Below you'll find the volume per atom, formation energy, band gap and effective electron mass of 11 crystals of space group R3. Everything was calculated in VASP at the PBEsol level.

| crystal | volume per atom (Å³) | formation energy (eV/atom) | band gap (eV) | electron mass (mₑ) |
|---|---|---|---|---|
| HfZn2SiO6 | 9.92 | -2.468 | 3.433 | 0.359 |
| ZrZn2SiO6 | 10.05 | -2.422 | 3.471 | 0.390 |
| Al4GaBi3O12 | 10.58 | -2.228 | 2.491 | 0.614 |
| MgIn2GeO6 | 11.06 | -1.941 | 2.019 | 0.230 |
| LiTi2BiO6 | 11.29 | -2.543 | 2.645 | 1.576 |
| AlIn3O6 | 11.57 | -1.994 | 1.713 | 0.204 |
| Mg2Zn3CdO6 | 12.49 | -1.810 | 1.187 | 0.202 |
| Ga2InN3 | 12.67 | -0.377 | 0.820 | 0.099 |
| LaScIn2O6 | 13.28 | -2.590 | 2.590 | 0.343 |
| BaSrScNbO6 | 13.38 | -3.254 | 2.923 | 0.678 |
| MgHgSi2S6 | 18.48 | -0.639 | 1.352 | 0.425 |

The range of band gap runs from 0.820 eV for Ga2InN3 up to 3.471 eV for ZrZn2SiO6. Band gap and formation energy mostly pull in opposite directions in this table. One exception is ZrZn2SiO6 against LaScIn2O6: ZrZn2SiO6 has the larger band gap (3.471 eV versus 2.590 eV), but its formation energy is higher, -2.422 eV/atom versus -2.590 eV/atom. Averaged over the 3 crystals that contain magnesium, band gap comes to 1.519 eV. For all the others it's 2.511 eV.